We calculated the density, maximum zone-centre phonon frequency without LO shift and effective hole mass of 10 crystals that contain magnesium with PBE, using Quantum ESPRESSO 7.5, and the results are listed below.

| crystal | structure | density (g/cm³) | max. phonon at Γ, no LO shift (cm⁻¹) | hole mass (mₑ) |
|---|---|---|---|---|
| MgTe | wurtzite | 3.66 | 253.5 | 0.457 |
| KMgSb | P4/nmm | 3.15 | 257.8 | 0.536 |
| MgZnO2 | P3m1 | 4.12 | 515.2 | 0.985 |
| BaMgSe2 | R-3m | 4.69 | 227.9 | 0.362 |
| MgSiO3 | R3c | 3.86 | 809.0 | 1.846 |
| MgZn2TeS2 | Imm2 | 3.97 | 332.6 | 0.591 |
| MgCl2 | rutile | 2.34 | 306.2 | 1.591 |
| MgCN2 | R-3m | 2.38 | 2124.8 | 1.229 |
| BaMgC2O6 | R-3m | 3.70 | 1417.5 | 1.896 |
| MgO | wurtzite | 2.74 | 516.3 | 1.023 |

Crystals with a larger effective hole mass tend to have a higher maximum zone-centre phonon frequency without LO shift as well, though not in every case. An example that breaks the pattern: MgSiO3 (effective hole mass 1.846 mₑ, maximum zone-centre phonon frequency without LO shift 809.0 cm⁻¹) and MgCN2 (effective hole mass 1.229 mₑ, maximum zone-centre phonon frequency without LO shift 2124.8 cm⁻¹). Although the effective hole mass of MgSiO3 is larger, its maximum zone-centre phonon frequency without LO shift is lower. The 4 crystals that contain oxygen have a mean effective hole mass of 1.438 mₑ. For the others the mean is 0.794 mₑ.